# Band gaps of crystals that contain magnesium from calculation

For this numerical experiment the band gaps of 13 crystals that contain magnesium were calculated with HSE06, using VASP, and the results are collected in the following table. The structures used here were not relaxed in the present calculations but had previously been relaxed with PBE. The mean atomic mass is included for comparison. It follows from the formula and is not an outcome of the calculations.

```
crystal,structure,band gap (eV),mean atomic mass (u)
BaMgTeSe,R3m,2.483,92
BaMg2P2,P-3m1,1.782,50
RbMg2AsS,I-4m2,1.600,48
MgRh2O4,spinel,3.164,42
Mg2SeS,P-4m2,3.744,40
Mg4SnPbO8,F-43m,2.412,39
MgNb2SnO8,Amm2,3.324,38
Mg5Se2S3,R3m,3.671,38
Mg2HfTiO6,Pmm2,4.164,37
MgCdSe2O8,C2/m,4.151,35
MgSc2SiO6,P-6m2,3.368,24
Mg2SiO4,P-3m1,4.566,20
SrMg2FeH8,P-3m1,3.838,17
```

The calculated band gap reaches its largest value for Mg2SiO4, namely 4.566 eV, and its smallest for RbMg2AsS, namely 1.600 eV. Crystals with a larger band gap tend to have a lower mean atomic mass, although the trend is not strict. Not all crystals follow the trend, as Mg2SeS and MgNb2SnO8 show. The band gap is larger for Mg2SeS (3.744 eV versus 3.324 eV), but the mean atomic mass of Mg2SeS, 40 u, is higher than that of MgNb2SnO8, 38 u.